## Density and mean nearest-neighbour distance of crystals of space group Fd-3m

For 10 crystals of space group Fd-3m, the density and mean nearest-neighbour distance were calculated with PET-OMat-S using UPET, and the results are collected in the table below. The mean atomic mass is determined by the formula and does not depend on the calculations.

| crystal | mean atomic mass (u) | density (g/cm³) | mean nearest-neighbour distance (Å) |
|---|---|---|---|
| Fe | 55.84 | 7.7 | 2.4689 |
| Rh3O4 | 53.25 | 7.4 | 2.0708 |
| CuO2 | 31.85 | 4.6 | 1.9394 |
| Ga3O4 | 39.02 | 5.7 | 2.0461 |
| Y2Mo2O7 | 43.79 | 5.7 | 2.1101 |
| AgO2 | 46.62 | 4.9 | 2.1052 |
| LiNiO2 | 24.41 | 4.7 | 2.0256 |
| Al3O4 | 20.71 | 3.5 | 1.9542 |
| AuO2 | 76.32 | 7.5 | 2.1249 |
| In3O4 | 58.35 | 6.6 | 2.2222 |

- Of the crystals in the table, Fe has the largest mean nearest-neighbour distance (2.4689 Å) and CuO2 the smallest mean nearest-neighbour distance (1.9394 Å).
- Crystals with a higher mean atomic mass tend to have a larger mean nearest-neighbour distance as well, although the trend is not perfect.
- The trend does not hold everywhere. Compare Rh3O4 and Y2Mo2O7, with a mean atomic mass of 53.25 u and 43.79 u respectively. Although Rh3O4 has the higher mean atomic mass, its mean nearest-neighbour distance of 2.0708 Å is smaller than the 2.1101 Å found for Y2Mo2O7.